## Results for volume per atom and density of states near the Fermi level of crystals that contain germanium

This table contains 13 crystals that contain germanium. Their volume per atom and density of states near the Fermi level were computed in CP2K 2026.2 with LDA. The mean atomic mass in the table is not a result of the calculations but follows from the formula.

| crystal | structure | volume per atom (Å³) | mean atomic mass (u) | DOS within 0.2 eV of the Fermi level (states/eV per atom) |
|---|---|---|---|---|
| Si5GeC2 | Cm | 14.7 | 30 | 0.225 |
| ZnGeB4 | Pmmm | 9.2 | 30 | 0.205 |
| Ni2SiGe | P2_1/m | 12.1 | 55 | 0.281 |
| ZrTiSi2Ge2 | F222 | 15.5 | 57 | 0.343 |
| CaGe2 | Cmmm | 22.2 | 62 | 0.351 |
| Ge5C | I-4m2 | 18.0 | 63 | 0.055 |
| GeSn2C | Pmn2_1 | 20.4 | 81 | 0.067 |
| SiGe3Sn2 | P3m1 | 24.9 | 81 | 0.032 |
| Sc2GeTe2Se2 | R-3m | 27.0 | 82 | 0.840 |
| Si2Ge4SnPb | Fmm2 | 24.2 | 84 | 0.025 |
| GeSn | Imm2 | 27.3 | 96 | 0.067 |
| GeSn | Amm2 | 22.1 | 96 | 0.371 |
| GePbTeC | R3m | 20.5 | 105 | 0.225 |

No consistent trend of the density of states near the Fermi level with the volume per atom could be identified in the table. The volume per atom of Sc2GeTe2Se2, 27.0 Å³, is close to that of GeSn (Imm2), 27.3 Å³. The density of states near the Fermi level, however, is 0.840 states/eV per atom for Sc2GeTe2Se2 and 0.067 states/eV per atom for GeSn (Imm2).

These calculations do not establish that all of the crystals can be made. Some of them exist only on paper.